Let us work through a set of 8 crystals that contain indium. Their density, formation energy, c-axis lattice thermal conductivity at 300 K and volume per atom were calculated with UPET at the PET-MAD-S 1.6 level and are listed below.

| crystal | structure | density (g/cm³) | formation energy (eV/atom) | c-axis lattice thermal conductivity at 300 K (W/(m K)) | volume per atom (Å³) |
|---|---|---|---|---|---|
| Ga2InBi2As | I-4m2 | 6.7 | −0.11 | 3.5 | 30.776 |
| Al3GaInSb5 | R3m | 4.8 | −0.24 | 11.3 | 30.462 |
| AlIn5As2P4 | P3m1 | 4.7 | −0.26 | 9.3 | 25.906 |
| AlIn3As2P2 | R3m | 4.7 | −0.42 | 14.1 | 25.650 |
| Al3GaInAs5 | R3m | 4.4 | −0.52 | 12.7 | 23.962 |
| Ga2InAs2P | P3m1 | 5.1 | −0.40 | 12.6 | 23.760 |
| Al3GaInP5 | R3m | 3.3 | −0.60 | 15.7 | 21.456 |
| Al3GaInN5 | R3m | 4.8 | −1.06 | 28.6 | 11.623 |

Reading down the c-axis lattice thermal conductivity at 300 K column, Al3GaInN5 has the highest value at 28.6 W/(m K), and Ga2InBi2As has the lowest at 3.5 W/(m K). As a rule, a higher c-axis lattice thermal conductivity at 300 K tends to come with a lower formation energy in this table, though not in every case. Compare Al3GaInSb5 and AlIn5As2P4. Al3GaInSb5 has the higher c-axis lattice thermal conductivity at 300 K, 11.3 W/(m K) against 9.3 W/(m K). But its formation energy, −0.24 eV/atom, is higher than the −0.26 eV/atom of AlIn5As2P4. Among the crystals, 5 contain arsenic. Their c-axis lattice thermal conductivity at 300 K averages 10.4 W/(m K), and that of the other crystals averages 18.5 W/(m K).